Maximum shift of a host atom and outward shift of the neighbours in a set of point defects in crystals that contain tellurium

The maximum shift of a host atom and outward shift of the neighbours tabulated here were calculated for 11 point defects in crystals that contain tellurium. The calculations used rVV10 and were run in the unnamed plane-wave code.

```
crystal      crystal structure                                                       defect  max. shift of a host atom (Å)  mean outward shift of neighbours (Å)
Mo2Te3Se                  P3m1                   Te vacancy (site 2 of 6), cell of 35 atoms                          1.806                                   0.5
GeSnTeSe                    Pm  Se-on-Ge antisite (next to 1 Se and 2 Te), cell of 32 atoms                          0.602                                   0.3
Zr3Te2Se4                 P3m1                   Te vacancy (site 1 of 2), cell of 35 atoms                          0.076                                   0.1
WMoTe2Se2                 P3m1            Te-on-Se antisite (site 1 of 4), cell of 48 atoms                          0.070                                   0.1
NbWTe2Se2                P-6m2                           Nb-on-W antisite, cell of 24 atoms                          0.033                                   0.0
FeTe                    P4/nmm                          Fe-on-Te antisite, cell of 32 atoms                          0.178                                   0.0
GeBi2Sb2Te7               P3m1            Te-on-Bi antisite (site 2 of 2), cell of 36 atoms                          0.059                                   0.0
WMo3Te6Se2                   –      W-on-Te antisite (site 5 of 6), sheet, cell of 24 atoms                          0.175                                   0.0
TaWTeSe3                  P3m1                                 Te vacancy, cell of 23 atoms                          0.188                                  -0.2
WMo3Te4Se4                Imm2           Mo-on-Te antisite (next to 3 Mo), cell of 24 atoms                          0.185                                  -0.2
W2TeSe3                   Imm2                           W-on-Te antisite, cell of 24 atoms                          0.218                                  -0.2
```

No clear relationship between the maximum shift of a host atom and the outward shift of the neighbours emerges from this table. Of the crystals listed, the Te vacancy in Mo2Te3Se has the largest maximum shift of a host atom, at 1.806 Å, and the Nb-on-W antisite in NbWTe2Se2 the smallest maximum shift of a host atom, at 0.033 Å.